**Distance to the site's neighbours and change in volume per atom across point defects in crystals that contain germanium**

Below you'll find 17 point defects in crystals that contain germanium with their distance to the site's neighbours and change in volume per atom. These are calculated values. The method was SevenNet-0, run in SevenNet 0.13.0.

| crystal | crystal structure | defect | mean distance to neighbours (Å) | change in volume (%) |
|---|---|---|---|---|
| Hf2Ge | I4/mcm | Nb-doped, cell of 24 atoms | 3.192 | −0.783 |
| GeSn2Te2Se | P3m1 | In-doped, cell of 24 atoms | 3.189 | −0.495 |
| PdPt3Si3Ge | Pm | As-doped, cell of 32 atoms | 2.741 | 0.753 |
| Si7Ge | P3m1 | Bi-doped, cell of 32 atoms | 2.658 | 1.533 |
| SiGe | Pm | 16.7% Sb | 2.591 | 3.982 |
| Ge5Sn3 | P3m1 | 20% P | 2.508 | −2.218 |
| Ni2Ge | P6_3/mmc | Si-doped, cell of 36 atoms | 2.492 | −0.647 |
| SiGe3 | P3m1 | 12.5% P | 2.440 | −0.040 |
| Si13Ge | R3m | 2.56% Ga | 2.423 | 0.449 |
| GeSn | wurtzite | Mn-doped, cell of 36 atoms | 2.382 | −2.526 |
| TiSi2Ge3N8 | Pm | S-doped, cell of 42 atoms | 2.208 | 2.397 |
| Si2Ge | Pm | B-doped, cell of 24 atoms | 2.157 | −2.960 |
| SiGe6Sn | R3m | C-doped, cell of 32 atoms | 2.058 | −3.949 |
| GeO2 | P3_121 | Li-doped, cell of 27 atoms | 1.922 | 2.128 |
| Si5GeN8 | Pm | 12.5% C | 1.870 | 2.262 |
| Si2GeO6 | C2 | Ga-doped, cell of 36 atoms | 1.835 | 1.444 |
| SiGeO4 | I-4 | Al-doped, cell of 30 atoms | 1.752 | 3.878 |

SiGe with 16.7% Sb has the largest change in volume per atom in the table, at 3.982 %. C-doped SiGe6Sn has the smallest, at −3.949 %. Sorting by change in volume per atom doesn't bring the distance to the site's neighbours into any clear order. 4 crystals in the table contain tin. Their mean change in volume per atom is −2.297 %, against 1.107 % for the others.